Listed below are the calculated minimum direct gaps of 10 crystals that contain fluorine. The calculations were done with HSE06 in VASP. The crystal structures used here had been relaxed beforehand with PBE. Unlike the other columns, the mean atomic mass does not come from the calculations but simply from the formula.

| crystal | mean atomic mass (u) | minimum direct gap (eV) |
|---|---|---|
| ScF3 (ReO3 type) | 25.5 | 9.19 |
| ScF3 (R-3c) | 25.5 | 8.65 |
| RbAsF6 (R-3) | 34.3 | 7.46 |
| Rb2SiF6 (Fm-3m) | 34.8 | 9.16 |
| Rb2KGaF6 (Fm-3m) | 39.4 | 8.08 |
| K2PtF6 (P-3m1) | 43.0 | 4.71 |
| Cs2ScInF6 (Fm-3m) | 54.0 | 5.40 |
| Cs2PtF6 (P-3m1) | 63.9 | 4.81 |
| PbF2 (fluorite) | 81.7 | 5.93 |
| PbClF (half-Heusler) | 87.2 | 5.22 |

In most cases, a higher mean atomic mass goes together with a smaller minimum direct gap. A comparison of PbF2 with K2PtF6 runs against this tendency: PbF2 has a higher mean atomic mass (81.7 u against 43.0 u), and yet its minimum direct gap, 5.93 eV, is larger than the 4.71 eV of K2PtF6. At the two ends of the range in minimum direct gap are ScF3 (ReO3 type), with 9.19 eV, and K2PtF6, with 4.71 eV.